# Table of net spin moment per atom and degree of spin polarisation near the Fermi level for crystals that contain cobalt

For 15 crystals that contain cobalt, the net spin moment per atom and degree of spin polarisation near the Fermi level were calculated with rVV10 using VASP 6.6.1, and the results are collected in the following table. The crystal structures were relaxed beforehand with a different method, PBEsol.

```
crystal      structure  net moment per atom (μB)  degree of spin polarisation (%)
Fe2CoNi        Heusler                     1.924                               81
LaCo5           P6/mmm                     1.097                               78
CoNi2            P-3m1                     0.964                               73
AlCo             P-3m1                     0.695                               47
CoGe             P-3m1                     0.684                               46
Fe2Co3Ni2Pt       Pmmm                     1.449                               45
TiCo             P-3m1                     0.679                               42
Co4Pt5          I4/mmm                     0.973                               39
AlCo2Cu2          Imm2                     0.500                               38
ThCo2Si2        I4/mmm                     0.192                               35
CoAu2Pd3Sn2       Pmm2                     0.170                               32
Al4CoNi2Ru        Pmmm                     0.031                                9
MnFe2Co3Ni2       Pmmm                     1.677                                3
MnCoNi2           C2/m                     1.252                                1
MnFe2Co           Cmmm                     1.702                                1
```

The net spin moment per atom does not follow the degree of spin polarisation near the Fermi level in any evident way here. The mean degree of spin polarisation near the Fermi level is 2 % among the 3 crystals that contain manganese and 47 % among those that do not.